## Calculated minimum direct gaps of crystals of space group I-4m2

Below are 16 crystals of space group I-4m2 with their minimum direct gaps. The values come from calculations with PBEsol, run in VASP. Before these calculations, the structures were relaxed with PBE. Note on the mean atomic mass: it is taken from the formula. It was not calculated.

```
crystal    mean atomic mass (u)  minimum direct gap (eV)
ZrHfSi2O8                 37.82                    4.955
Hf2SiSnO8                 52.65                    3.257
Al3AsP2                   36.30                    1.769
AlGa4P5                   46.07                    1.498
Al2Ga3P5                  41.80                    1.445
LaTa2AgO7                 65.52                    1.425
Si6GeC7                   23.23                    1.298
HfSi2GeO8                 36.27                    1.254
Al3SbAs2                  58.76                    1.020
Zn5TeS4                   58.27                    0.973
Zn3Te2S                   80.57                    0.890
Al5BiSb4                  83.09                    0.828
Zn4CdTe5                 101.19                    0.820
Cd3Te2S                  104.08                    0.368
Si4Ge5Sn                  59.42                    0.199
Sc2GeTe4                  96.13                    0.181
```

The minimum direct gap ranges from 0.181 eV for Sc2GeTe4 to 4.955 eV for ZrHfSi2O8. Crystals with a larger minimum direct gap mostly have a lower mean atomic mass. Hf2SiSnO8 is an exception. Its minimum direct gap is larger than that of Si6GeC7 (3.257 eV against 1.298 eV). But its mean atomic mass is higher: 52.65 u against 23.23 u. A further exception is AlGa4P5 compared with HfSi2GeO8. The minimum direct gap of AlGa4P5 is larger, 1.498 eV compared with 1.254 eV. Yet its mean atomic mass, 46.07 u, is higher than the 36.27 u of HfSi2GeO8. Mean minimum direct gap of the 3 crystals that contain hafnium: 3.155 eV. Mean minimum direct gap of the others: 0.978 eV.